### Calculated elastic constant C33, density and estimated Vickers hardness for crystals of space group R3m

Calculations with PET-OMat-S in UPET gave the elastic constant C33, density and estimated Vickers hardness listed here. The table holds 11 crystals of space group R3m.

```
crystal,C33 (GPa),density (g/cm³),estimated Vickers hardness (GPa)
AlGa4Sb3P2,113.7,4.617,5
AlInP2,135.9,3.599,5
Ga5As4N,147.4,5.157,5
B7Sb2As2P3,309.0,4.679,16
Ga5AsN4,248.6,5.835,10
Al6GaSb2As5,124.0,3.965,5
GaBN2,622.1,5.122,18
Al3Ga2As4P,136.7,3.967,6
AlInAs2,111.2,4.578,5
AlGa4P3N2,220.7,4.223,8
GaIn4Sb3As2,81.1,5.306,3
```

Is elastic constant C33 related to density in this table? Not in any clear way. The highest density in the table belongs to Ga5AsN4. The lowest belongs to AlInP2.